# Data on formation energy, lattice parameter a and density of states near the Fermi level for crystals of the Cu3Au type that contain palladium

For 6 crystals of the Cu3Au type that contain palladium, the table reports formation energy, lattice parameter a and density of states near the Fermi level. All entries come from r2SCAN calculations run in GPAW.

```json
[
  {"crystal": "Pd3Ru", "formation energy (eV/atom)": 0.223, "a (Å)": 3.882, "DOS within 0.2 eV of the Fermi level (states/eV per atom)": 1.480},
  {"crystal": "V3Pd", "formation energy (eV/atom)": 0.018, "a (Å)": 3.819, "DOS within 0.2 eV of the Fermi level (states/eV per atom)": 1.630},
  {"crystal": "FePd3", "formation energy (eV/atom)": -0.163, "a (Å)": 3.871, "DOS within 0.2 eV of the Fermi level (states/eV per atom)": 0.562},
  {"crystal": "MgPd3", "formation energy (eV/atom)": -0.470, "a (Å)": 3.939, "DOS within 0.2 eV of the Fermi level (states/eV per atom)": 0.888},
  {"crystal": "AlPd3", "formation energy (eV/atom)": -0.600, "a (Å)": 3.882, "DOS within 0.2 eV of the Fermi level (states/eV per atom)": 0.748},
  {"crystal": "HfPd3", "formation energy (eV/atom)": -0.873, "a (Å)": 3.988, "DOS within 0.2 eV of the Fermi level (states/eV per atom)": 0.201}
]
```

V3Pd has the highest density of states near the Fermi level in the table, at 1.630 states/eV per atom, and HfPd3 the lowest, at 0.201 states/eV per atom. As a rule, though not always, the entries with a higher formation energy also show a higher density of states near the Fermi level. Consider Pd3Ru and V3Pd. Although the formation energy of Pd3Ru is higher (0.223 eV/atom against 0.018 eV/atom), its density of states near the Fermi level is lower: 1.480 states/eV per atom against 1.630 states/eV per atom.